### Lattice parameter a and density across crystals of the CsCl type

For 10 crystals of the CsCl type, lattice parameter a and density were calculated with HF in VASP and are tabulated below.

<table>
<tr><th>crystal</th><th>a (Å)</th><th>density (g/cm³)</th></tr>
<tr><td>MgB</td><td>2.94</td><td>2.30</td></tr>
<tr><td>SiF</td><td>3.12</td><td>2.57</td></tr>
<tr><td>SiO</td><td>2.86</td><td>3.14</td></tr>
<tr><td>TiAl</td><td>3.23</td><td>3.70</td></tr>
<tr><td>NbSi</td><td>3.19</td><td>6.19</td></tr>
<tr><td>SnTe</td><td>4.00</td><td>6.37</td></tr>
<tr><td>ZnO</td><td>2.66</td><td>7.20</td></tr>
<tr><td>PbS</td><td>3.75</td><td>7.54</td></tr>
<tr><td>HfGe</td><td>3.42</td><td>10.41</td></tr>
<tr><td>HfN</td><td>2.80</td><td>14.57</td></tr>
</table>

SnTe has the largest lattice parameter a (4.00 Å), ZnO the smallest (2.66 Å). Across the table, the lattice parameter a gives little indication of the density.